Computed work function, band gap and mean nearest-neighbour distance for films with (010) faces that contain sulfur

The table that follows gathers 13 films with (010) faces that contain sulfur together with their work function, band gap and mean nearest-neighbour distance. The values are not measured but calculated, with PBEsol as implemented in GPAW 26.7.0.

| crystal | crystal structure | film | work function (eV) | band gap (eV) | mean nearest-neighbour distance (Å) |
|---|---|---|---|---|---|
| Pb6SeS5(010) | C2/m | 18.9 Å | 4.215 | 0.00 | 2.8352 |
| CoSbS(010) | Pmn2_1 | 9.6 Å | 4.312 | 0.00 | 2.2697 |
| InS(010) | Pnnm | 10.7 Å | 4.357 | 0.00 | 2.5688 |
| ZrHfS2O2(010) | – | 7 Å, S at the surface | 4.362 | 0.00 | 2.1775 |
| TaNbCS(010) | Imm2 | 9.5 Å | 4.631 | 0.00 | 2.2618 |
| TiMo2S4(010) | C2/m | 6.3 Å | 4.795 | 0.00 | 2.3360 |
| PdSeS(010) | P2_1/c | 8.6 Å | 4.797 | 0.00 | 2.2644 |
| MoCS(010) | Cmc2_1 | 15.1 Å | 4.888 | 0.00 | 1.8652 |
| Zn3CdS4(010) | Amm2 | 4.7 Å | 5.300 | 0.00 | 2.2861 |
| Pt2Se3S(010) | Cm | 7.4 Å | 5.308 | 0.00 | 2.3800 |
| Ta2S5(010) | Pmmn | 15.0 Å | 5.368 | 0.00 | 2.2665 |
| Pt3Se4S2(010) | C2/m | 5.6 Å | 5.487 | 0.00 | 2.4061 |
| HfTiS4(010) | Cmmm | 4.2 Å | 5.923 | 0.00 | 2.4171 |

No crystal in the table exceeds Pb6SeS5(010) in mean nearest-neighbour distance (2.8352 Å), and none falls below MoCS(010) (1.8652 Å). The work function gives little indication of the mean nearest-neighbour distance here. The two do not appear to be related in any clear way.